We used GPAW 26.7.0 with HSE06@PBE to calculate the band gaps of 7 crystals of space group Cmcm, and the table summarizes what came out. The crystal structures had been relaxed beforehand with PBE. Unlike the other columns, the mean atomic mass comes straight from the chemical formula and was not calculated.

```
crystal  mean atomic mass (u)  band gap (eV)
NaClO4                     20           7.54
Lu3NbO7                    66           4.83
AlH3                        8           3.94
La2PbO4                    78           3.81
Na2AuAs                    79           0.81
Na2AuP                     68           0.81
Na2AuSb                    91           0.69
```

The band gap is largest for NaClO4 (7.54 eV) and smallest for Na2AuSb (0.69 eV). The band gap tends to run against the mean atomic mass, being smaller for most crystals whose mean atomic mass is higher. A counterexample is NaClO4, whose mean atomic mass (20 u) is higher than that of AlH3 (8 u) but whose band gap (7.54 eV) is larger than the value for AlH3 (3.94 eV).